This table lists formation energy, maximum atomic spin moment and volume per atom for 9 crystals of space group Fd-3m. All values were calculated with PBE in VASP 6.6.1.

| crystal | formation energy (eV/atom) | max. spin moment of an atom (μB) | volume per atom (Å³) |
|---|---|---|---|
| Mg2Ni4Ag6B | 0.023 | 0.00 | 15.22 |
| Nb3Ni2Si | -0.400 | 0.00 | 14.72 |
| Ta4Fe2B | -0.259 | 1.31 | 14.61 |
| Ta3Ni2Si | -0.410 | 0.00 | 14.55 |
| CrCu2W3B | 0.127 | 0.59 | 12.93 |
| AlCo2Cu3 | 0.109 | 0.74 | 12.47 |
| Co6W6C | -0.066 | 0.27 | 12.39 |
| Co3Mo3B | -0.034 | 0.92 | 12.29 |
| V3Al2NiC | -0.500 | 0.00 | 12.07 |

The volume per atom ranges from 12.07 Å³ for V3Al2NiC to 15.22 Å³ for Mg2Ni4Ag6B. In this table, maximum atomic spin moment and volume per atom show no clear relation. The mean volume per atom is 12.38 Å³ for the 3 crystals that contain cobalt. For the remaining crystals it is 14.02 Å³.